**Computed band gaps of selected crystals of space group P2/m that contain oxygen**

We calculated the band gaps of 8 crystals of space group P2/m that contain oxygen with PBEsol, using FLEUR. The results are collected in the table. The calculations used structures that had first been relaxed with r2SCAN. Unlike the other columns, the mean atomic mass is taken from the formula, not from the calculations.

```
crystal    mean atomic mass (u)  band gap (eV)
TiV3O8                       27            0.0
Ag4OF                        78            0.0
Cu7AuO4                      59            0.4
AlCuSO                       35            0.5
TlCu7O4                      59            0.3
Co2CuPtO4                    55            0.0
Cu7AgO4                      51            0.5
Sc4S3O3                      32            0.2
```

If we separate the 5 crystals that contain copper from the rest, their mean band gap is 0.3 eV, against 0.1 eV for the rest. For this set of crystals, the band gap and the mean atomic mass appear to vary independently of each other. As a rule, PBEsol yields band gaps below the measured values.